For 8 crystals of space group R3m we calculated the Fermi velocities with PBEsol, using VASP 6.6.1, and collected the results in the table below. All crystal structures were first relaxed with PBE, and the calculations were then done on those structures. Keep in mind that the mean atomic mass is fixed by the formula alone and is not a calculated result.

\begin{tabular}{lrr}
\hline
crystal & mean atomic mass (u) & mean Fermi velocity (×10⁵ m/s) \\
\hline
CdSnTeSe & 109 & 4.83 \\
LiMoN2 & 33 & 2.98 \\
NbSiC2 & 36 & 3.36 \\
CdSnBiSb & 140 & 4.70 \\
BaHfCCl & 91 & 4.95 \\
GePb2C & 125 & 5.56 \\
ZnSiAsP & 50 & 4.51 \\
VSi2B & 29 & 4.62 \\
\hline
\end{tabular}

Across the table, a higher mean atomic mass tends to go with a higher Fermi velocity. NbSiC2 and VSi2B go against this tendency. NbSiC2 has the higher mean atomic mass of the two (36 u against 29 u), yet its Fermi velocity (3.36 ×10⁵ m/s) is lower than that of VSi2B (4.62 ×10⁵ m/s). Of the crystals listed, GePb2C has the highest Fermi velocity (5.56 ×10⁵ m/s) and LiMoN2 the lowest (2.98 ×10⁵ m/s).